We start from 14 films that contain oxygen. For each of them the table gives the minimum direct gap, ionisation energy and electron affinity, calculated at the HSE06@PBE level with GPAW 26.7.0. The structures used here were not relaxed with the same method: they had been relaxed with PBEsol beforehand.

| crystal | crystal structure | film | minimum direct gap (eV) | ionisation energy (eV) | electron affinity (eV) |
|---|---|---|---|---|---|
| ZrSiO4(100) | I-4m2 | 5.6 Å | 5.3 | 7.12 | 2.08 |
| Nb2O5(100) | C2/m | 12.9 Å | 4.4 | 7.00 | 3.63 |
| Li2O(111) | antifluorite | 13.2 Å | 4.3 | 5.21 | 0.89 |
| Ba2ZrO4(001) | I4/mmm | 6.7 Å | 4.1 | 4.94 | 0.95 |
| AlGaO3(11-20) | R-3 | 7.3 Å | 4.1 | 8.39 | 4.31 |
| GeO2(100) | Pbcn | 8.7 Å | 3.6 | 9.76 | 6.34 |
| Mg2SnO4(100) | Pbam | 7.8 Å | 3.5 | 7.87 | 4.49 |
| Mg5Zn3Hg2O10(11-20) | – | 8 Å, Hg at the surface | 3.5 | 6.27 | 2.99 |
| Li2In2S3O(11-20) | – | 8 Å, O at the surface | 3.4 | 6.50 | 3.08 |
| Bi2O3(0001) | R-3c | 6.9 Å | 3.2 | 4.94 | 1.70 |
| ZrGeO4(010) | Cmmm | 13.4 Å | 3.1 | 8.72 | 5.61 |
| CsRbO2(100) | Imm2 | 4.2 Å | 2.4 | 3.23 | 0.81 |
| RbTlO(100) | P4/nmm | 5.1 Å | 2.4 | 4.29 | 2.33 |
| LiNbO2(11-20) | P6_3/mmc | 7.2 Å | 0.8 | 3.07 | 2.25 |

The ionisation energy ranges from 3.07 eV for LiNbO2(11-20) to 9.76 eV for GeO2(100). Crystals with a higher ionisation energy mostly have a larger electron affinity as well, although this is a tendency rather than a strict rule. Li2O(111) and LiNbO2(11-20) go against this. The ionisation energy is higher for Li2O(111) (5.21 eV) than for LiNbO2(11-20) (3.07 eV), whereas the electron affinity of Li2O(111), 0.89 eV, is smaller than that of LiNbO2(11-20), 2.25 eV.